### Computed densities of states near the Fermi level of crystals that contain zirconium

Here are 8 crystals that contain zirconium with their densities of states near the Fermi level, calculated with LDA (VWN) using FLEUR. These calculations start from structures that had already been relaxed with PBEsol. Only the mean atomic mass is not a result of the calculations, since it follows from the formula.

```
crystal              mean atomic mass (u)  DOS within 0.2 eV of the Fermi level (states/eV per atom)
ZrCo2 (cubic Laves)                  69.7                                                      1.229
Zr3CN (R3c)                          59.9                                                      0.746
ZrPt2Si2 (I4/mmm)                   107.5                                                      0.678
ZrTaCl6 (Fm-3m)                      60.6                                                      0.521
ZrTi3N4 (Pm-3m)                      36.4                                                      0.415
ZrZn3 (P6_3/mmc)                     71.8                                                      0.412
Zr4C3N (Pm-3m)                       51.9                                                      0.206
Zr2HfC3 (P-3m1)                      66.2                                                      0.148
```

The highest density of states near the Fermi level belongs to ZrCo2 (1.229 states/eV per atom), while Zr2HfC3 has the lowest (0.148 states/eV per atom). As far as this table goes, knowing the mean atomic mass tells you little about the density of states near the Fermi level.